**Computed formation energy and mean nearest-neighbour distance of crystals of space group P4/nmm**

Using Quantum ESPRESSO and WC, the formation energy and mean nearest-neighbour distance were calculated for 13 crystals of space group P4/nmm. The results are tabulated below. The mean atomic mass requires no calculation beyond the chemical formula of each crystal.

| crystal | formation energy (eV/atom) | mean atomic mass (u) | mean nearest-neighbour distance (Å) |
|---|---|---|---|
| PdIrGe | −0.247 | 123.76 | 2.4149 |
| ZrWN | −0.284 | 96.36 | 2.1985 |
| TaNbN | −0.826 | 95.95 | 2.2088 |
| PdMoGe | −0.128 | 91.67 | 2.5691 |
| HfTiSi | −0.775 | 84.81 | 2.6749 |
| VWN | −0.463 | 82.93 | 2.0956 |
| TaVN | −0.992 | 81.97 | 2.1100 |
| WO3 | −2.181 | 57.96 | 1.8296 |
| ZrTiSi | −0.822 | 55.73 | 2.6927 |
| TiVSi | −0.426 | 42.30 | 2.4587 |
| ZrTiC2 | −0.869 | 40.78 | 2.1634 |
| MoO3 | −1.946 | 35.99 | 1.8027 |
| NaAlSi | −0.100 | 26.02 | 2.7502 |

In general, the formation energy rises with the mean nearest-neighbour distance, though not in every case. ZrTiSi and PdIrGe run counter to this tendency. ZrTiSi has the larger mean nearest-neighbour distance of the two, 2.6927 Å against 2.4149 Å, but a lower formation energy, −0.822 eV/atom against −0.247 eV/atom.